Calculations with mBJ, carried out in VASP 6.6.1, provided the band gaps of the 11 crystals of space group R3m given in the table. The geometries were not relaxed in these calculations but had been optimized earlier with PBE. The mean atomic mass depends only on the chemical formula and is therefore not a result of the calculations.

<table>
<tr><th>crystal</th><th>mean atomic mass (u)</th><th>band gap (eV)</th></tr>
<tr><td>RbClO3</td><td>34</td><td>7.0</td></tr>
<tr><td>ZnAlGaO4</td><td>32</td><td>3.4</td></tr>
<tr><td>KNbO3</td><td>36</td><td>3.2</td></tr>
<tr><td>InGaZnO4</td><td>45</td><td>2.8</td></tr>
<tr><td>TiSiC2</td><td>25</td><td>1.8</td></tr>
<tr><td>ZnCdO2</td><td>52</td><td>1.7</td></tr>
<tr><td>ZrSi4C5</td><td>26</td><td>1.2</td></tr>
<tr><td>Al3GaSb4</td><td>80</td><td>1.1</td></tr>
<tr><td>CdHgTeSe</td><td>130</td><td>0.5</td></tr>
<tr><td>ZrHfNi2Sn2</td><td>104</td><td>0.4</td></tr>
<tr><td>Al2BiAs</td><td>84</td><td>0.2</td></tr>
</table>

The band gaps and mean atomic masses in the table are broadly anticorrelated: crystals with a larger band gap mostly show a lower mean atomic mass. An exception to this trend is RbClO3: its band gap is larger than that of TiSiC2 (7.0 eV vs 1.8 eV), yet its mean atomic mass is higher (34 u vs 25 u).

The mean band gap amounts to 3.6 eV for the 5 crystals that contain oxygen and to 0.9 eV for all other crystals in the table. The band gap ranges from 0.2 eV for Al2BiAs to 7.0 eV for RbClO3.